## Distance to the site's neighbours, density of states near the Fermi level and change in volume per atom of point defects in crystals that contain barium

For 8 point defects in crystals that contain barium, the distance to the site's neighbours, density of states near the Fermi level and change in volume per atom were calculated with PBE in VASP 6.6.1 and are given in the table.

```json
[
  {"crystal": "BaSrTa2O6", "crystal structure": "P4/mmm", "defect": "8.33% N", "mean distance to neighbours (Å)": 2.000, "DOS within 0.4 eV of the Fermi level (states/eV per atom)": 0.2, "change in volume (%)": 0.1},
  {"crystal": "Ba2NbFeO6", "crystal structure": "P4/mmm", "defect": "8.33% F", "mean distance to neighbours (Å)": 2.211, "DOS within 0.4 eV of the Fermi level (states/eV per atom)": 0.2, "change in volume (%)": 2.1},
  {"crystal": "BaZrAl4Ge4", "crystal structure": "P2/m", "defect": "25% In", "mean distance to neighbours (Å)": 2.733, "DOS within 0.4 eV of the Fermi level (states/eV per atom)": 0.4, "change in volume (%)": 5.0},
  {"crystal": "BaReO3", "crystal structure": "cubic perovskite", "defect": "12.5% Nb", "mean distance to neighbours (Å)": 2.017, "DOS within 0.4 eV of the Fermi level (states/eV per atom)": 0.5, "change in volume (%)": 0.6},
  {"crystal": "BaMg2Al2", "crystal structure": "Cm", "defect": "Hg-doped, cell of 30 atoms", "mean distance to neighbours (Å)": 2.908, "DOS within 0.4 eV of the Fermi level (states/eV per atom)": 0.6, "change in volume (%)": 0.4},
  {"crystal": "BaPt5", "crystal structure": "P6/mmm", "defect": "16.7% La, −1.5% biaxial strain in the (0001) plane", "mean distance to neighbours (Å)": 3.385, "DOS within 0.4 eV of the Fermi level (states/eV per atom)": 0.7, "change in volume (%)": 0.0},
  {"crystal": "BaCuRuAs2", "crystal structure": "I-4m2", "defect": "Ca-doped, cell of 25 atoms", "mean distance to neighbours (Å)": 3.402, "DOS within 0.4 eV of the Fermi level (states/eV per atom)": 0.8, "change in volume (%)": -2.2},
  {"crystal": "Ba3N", "crystal structure": "P6_3/mcm", "defect": "Y-doped, cell of 24 atoms", "mean distance to neighbours (Å)": 2.193, "DOS within 0.4 eV of the Fermi level (states/eV per atom)": 0.9, "change in volume (%)": -3.0}
]
```

The values of change in volume per atom span from 5.0 % for BaZrAl4Ge4 with 25% In down to -3.0 % for Y-doped Ba3N. The change in volume per atom tends to fall as the density of states near the Fermi level rises across the table. Compared with BaSrTa2O6 with 8.33% N, BaReO3 with 12.5% Nb goes against the tendency. Its density of states near the Fermi level is higher (0.5 states/eV per atom against 0.2 states/eV per atom), but its change in volume per atom is larger (0.6 % against 0.1 %).